Below are the density, formation energy and volume per atom of 19 crystals that contain tellurium. These were computed, not measured. We used PBEsol as run in VASP 6.6.1. The mean atomic mass came from the formula alone, not from the calculations.

\begin{tabular}{lrrrrr}
\hline
crystal & structure & density (g/cm³) & formation energy (eV/atom) & mean atomic mass (u) & volume per atom (Å³) \\
\hline
ZrTaPt2Te8 & P2/m & 8.7 & -0.351 & 140 & 26.7 \\
GeSnBi2Te5 & Cm & 7.1 & -0.146 & 139 & 32.4 \\
Ag2PbTe3 & Cc & 6.7 & -0.011 & 134 & 33.4 \\
GeSnBi2Sb2Te8 & C2/m & 7.3 & -0.044 & 134 & 30.5 \\
CdSnTe2 & R3m & 5.2 & -0.144 & 122 & 38.8 \\
CaHfTe3 & Pnma & 6.8 & -1.060 & 120 & 29.5 \\
MgHgTe2 & Fd-3m & 7.4 & -0.365 & 120 & 26.9 \\
Sn2Sb2Te3Se2 & Cm & 6.2 & -0.202 & 114 & 30.6 \\
Sb2As2Te5Se & Cm & 6.5 & -0.073 & 111 & 28.5 \\
Cu2HgSiTe3Se & Cm & 6.5 & -0.127 & 102 & 26.0 \\
Sn5PbTeSe2S3 & Cm & 6.3 & -0.427 & 99 & 26.0 \\
Cd4TeSe2S & P3m1 & 5.5 & -0.504 & 96 & 28.8 \\
Zr2Hf2TeSe3S4 & P1 & 4.6 & -1.001 & 86 & 30.8 \\
MgMnTe2 & Cm & 4.4 & -0.375 & 84 & 31.4 \\
NaAlTe2 & P3m1 & 3.7 & -0.430 & 76 & 34.3 \\
Cu6TeSe3S2 & P3m1 & 6.0 & -0.102 & 67 & 18.8 \\
Mg6Te2SeS3 & P3m1 & 3.0 & -1.143 & 48 & 26.4 \\
Na4TeSeO6 & P3 & 3.7 & -1.482 & 33 & 14.8 \\
Mg4TeO7 & F-43m & 3.5 & -2.098 & 28 & 13.2 \\
\hline
\end{tabular}

- The density was highest for ZrTaPt2Te8 (8.7 g/cm³) and lowest for Mg6Te2SeS3 (3.0 g/cm³).
- We saw a tendency in the table. Where the density was higher, the mean atomic mass was mostly higher too.
- The tendency failed for Cu2HgSiTe3Se and CdSnTe2. Cu2HgSiTe3Se had a higher density (6.5 g/cm³ against 5.2 g/cm³). But its mean atomic mass of 102 u was lower than the 122 u of CdSnTe2.
- CdSnTe2 had heavier atoms than Cu2HgSiTe3Se but a lower density. The reason was space. The volume per atom was 38.8 Å³ for CdSnTe2 and 26.0 Å³ for Cu2HgSiTe3Se. Dividing mass by this volume put CdSnTe2 behind.
- The 4 crystals that contain magnesium had a mean density of 4.6 g/cm³. The others averaged 6.1 g/cm³.